The table below collects the density and mean nearest-neighbour distance for 21 crystals that contain germanium, computed with revTPSS in VASP 6.6.1. Keep in mind that the mean atomic mass is not an output of the calculations, because the formula fixes it.

```
crystal                density (g/cm³)  mean nearest-neighbour distance (Å)  mean atomic mass (u)
LiAlGe (half-Heusler)            3.321                                 2.59                    36
SiGe5P8 (Pm)                     3.324                                 2.32                    46
CaAl2Ge2 (P-3m1)                 3.712                                 2.64                    48
Si5Ge2Sn (P3m1)                  3.842                                 2.39                    51
Mg4Si2GeSnN8 (P1)                4.000                                 1.86                    29
Si3Ge4C (Pm)                     4.287                                 2.19                    48
Mg2GeO4 (spinel)                 4.335                                 1.87                    26
Si3Ge4Sn3 (R3m)                  4.753                                 2.50                    73
Si2Ge3Sn5 (Cm)                   5.239                                 2.53                    87
GeSn (R-3m)                      5.438                                 2.63                    96
GeSn (zinc blende)               5.493                                 2.66                    96
Ge2Sn3C3 (R3m)                   6.260                                 2.17                    67
Ge7Sn5 (C2)                      6.344                                 2.60                    92
Ge3Te2Se (I4/mmm)                6.364                                 2.83                    92
Cd2Ge (antifluorite)             7.439                                 2.78                    99
HfTiSi2Ge2 (F222)                7.593                                 2.62                    71
ZrNiGe2 (Pmc2_1)                 7.775                                 2.47                    74
Co2Ni6Si3Ge (P3m1)               8.152                                 2.30                    52
Hf3GeO8 (P-43m)                  9.621                                 1.96                    61
Ru4Ge3C (R3)                     9.905                                 2.21                    79
Ta3Ge5 (Pmmm)                   11.410                                 2.62                   113
```

There's a trend here: go to a larger mean nearest-neighbour distance and the mean atomic mass tends to be higher too. Take CaAl2Ge2 and Ru4Ge3C, though. The mean nearest-neighbour distance of CaAl2Ge2 is larger, 2.64 Å to 2.21 Å, but its mean atomic mass, at 48 u, is lower than the 79 u of Ru4Ge3C.